This table covers 15 crystals that contain indium. It shows maximum zone-centre phonon frequency without LO shift, density and minimum optical phonon frequency. These were computed with PBE, using VASP.

```
crystal       structure  max. phonon at Γ, no LO shift (cm⁻¹)  density (g/cm³)  min. optical phonon at Γ (cm⁻¹)
GaIn2Sb2As         Imm2                                   210              5.4                            39.10
GaIn3SbAs3           Pm                                   220              5.3                            28.68
InNi3        Cu3Au type                                   240              9.2                           125.00
Ga2In3As4P          R3m                                   307              5.1                            33.01
Li2MgIn         Heusler                                   323              3.4                           140.83
GaIn2P3          C222_1                                   338              4.4                            64.84
Al3In2SbAs4         R3m                                   359              4.5                            33.33
Al3InAs2P2           Pm                                   387              3.6                            50.51
AlIn4SbP4            Cm                                   399              4.5                            40.32
YInN2            P4/mmm                                   445              6.9                           110.97
LiInTl2F6         Fm-3m                                   454              6.8                            46.02
YIn2N3             Immm                                   498              7.3                           116.93
ScInN2            P-4m2                                   572              5.1                           160.76
GaIn2N3            Imm2                                   589              6.5                           105.09
AlInAsN            Pmm2                                   694              5.1                           108.92
```

InNi3 has the highest density, at 9.2 g/cm³. Li2MgIn has the lowest, at 3.4 g/cm³. Sorting by minimum optical phonon frequency gives no clear order in density. The two look unrelated in this set. Split the table in two. The 4 crystals that contain phosphorus have a mean density of 4.4 g/cm³. The rest have a mean of 6.0 g/cm³.